**Comparing work function, density of states near the Fermi level, surface energy and mean nearest-neighbour distance across films that contain molybdenum**

To get a feel for how such data can be read, we start from a table of 14 films that contain molybdenum. Their work function, density of states near the Fermi level, surface energy and mean nearest-neighbour distance were calculated with PBEsol in Quantum ESPRESSO.

| crystal | crystal structure | film | work function (eV) | DOS within 0.2 eV of the Fermi level (states/eV per atom) | surface energy (J/m²) | mean nearest-neighbour distance (Å) |
|---|---|---|---|---|---|---|
| Nb2WMo2(0001) | R-3m | 4.6 Å | 3.67 | 1.196 | 3.42 | 2.49 |
| WMo(100) | Cmmm | 4.7 Å | 4.22 | 1.980 | 4.17 | 2.64 |
| Ti2Mo3(100) | C2/m | 12.7 Å | 3.51 | 1.154 | 2.52 | 2.58 |
| Ta2MoSi6(001) | C222 | 13.1 Å | 4.01 | 0.601 | 2.51 | 2.54 |
| WMo2Si2Ge4(001) | C2/m | 12.5 Å | 4.52 | 0.474 | 1.67 | 2.59 |
| Ti3MoN2(010) | Imm2 | 6.2 Å | 3.60 | 0.993 | 2.13 | 2.00 |
| NbW2Mo2(010) | Fmm2 | 6.7 Å | 4.82 | 0.994 | 3.30 | 2.69 |
| Ti3MoCN(010) | Imm2 | 6.3 Å | 3.56 | 0.632 | 2.16 | 2.02 |
| Ti2AlMo(110) | Heusler | 4.4 Å | 4.27 | 1.565 | 2.30 | 2.57 |
| ZrMoN2(11-20) | P-6m2 | 4.5 Å | 3.55 | 0.627 | 1.89 | 2.04 |
| TiMo3CN(010) | Imm2 | 8.5 Å | 4.12 | 0.701 | 2.27 | 2.05 |
| W3Mo2(110) | C2/m | 4.2 Å | 4.36 | 1.021 | 3.48 | 2.47 |
| WMoO4(100) | Cmmm | 7.0 Å | 5.59 | 0.476 | 1.55 | 1.92 |
| WMoSi2Ge2(100) | C2/m | 16.0 Å | 4.50 | 0.443 | 2.19 | 2.60 |

- As a rule of thumb for this table, a higher density of states near the Fermi level mostly comes with a higher surface energy, even if not every pair of crystals follows it.
- Not every pair follows the trend, however. Ti3MoN2(010) has a higher density of states near the Fermi level than Ta2MoSi6(001), with 0.993 states/eV per atom compared with 0.601 states/eV per atom, but its surface energy of 2.13 J/m² is lower than the 2.51 J/m² of Ta2MoSi6(001).
- Likewise, Ti2AlMo(110) and NbW2Mo2(010) do not follow the pattern. With 1.565 states/eV per atom, Ti2AlMo(110) has the higher density of states near the Fermi level, compared with 0.994 states/eV per atom for NbW2Mo2(010), and yet the surface energy of Ti2AlMo(110), which is 2.30 J/m², is lower than that of NbW2Mo2(010), which is 3.30 J/m².